We start from a table of 11 crystals that contain vanadium. The columns give the minimum direct gap and formation energy, which were obtained from r2SCAN calculations run in GPAW 26.7.0. The mean atomic mass listed here follows from the formula and does not depend on the calculations.

| crystal | structure | minimum direct gap (eV) | formation energy (eV/atom) | mean atomic mass (u) |
|---|---|---|---|---|
| MgVAsO6 | Cm | 2.6 | -2.11 | 27.35 |
| NbVO5 | Cc | 2.5 | -2.66 | 31.98 |
| Ta2NbVO10 | Pm | 1.9 | -2.77 | 47.55 |
| VTl3Se4 | I-43m | 1.8 | -0.66 | 122.50 |
| VCu3Se2S2 | Cmm2 | 1.4 | -0.66 | 57.96 |
| Nb2VPO10 | Pm | 1.3 | -2.39 | 30.55 |
| VIrSi | half-Heusler | 1.3 | -0.74 | 90.42 |
| VFeSb | half-Heusler | 1.2 | -0.13 | 76.18 |
| VAg3O4 | I-42m | 1.1 | -1.20 | 54.82 |
| Ta3VSe10 | Amm2 | 0.5 | -0.47 | 98.82 |
| VAg3Se4 | I-43m | 0.2 | -0.25 | 86.30 |

As a rule, mean atomic mass and formation energy move together in this table. A higher mean atomic mass tends to come with a higher formation energy, though not in every case. A departure from this is found for VTl3Se4 and VFeSb. Although the mean atomic mass of VTl3Se4 is higher (122.50 u versus 76.18 u), its formation energy is lower (-0.66 eV/atom versus -0.13 eV/atom). The mean formation energy is -2.61 eV/atom for the 3 crystals that contain niobium and -0.78 eV/atom for those that do not.

Some of the crystals in this list exist only on paper. Calculations of this kind do not settle whether all of them can be made.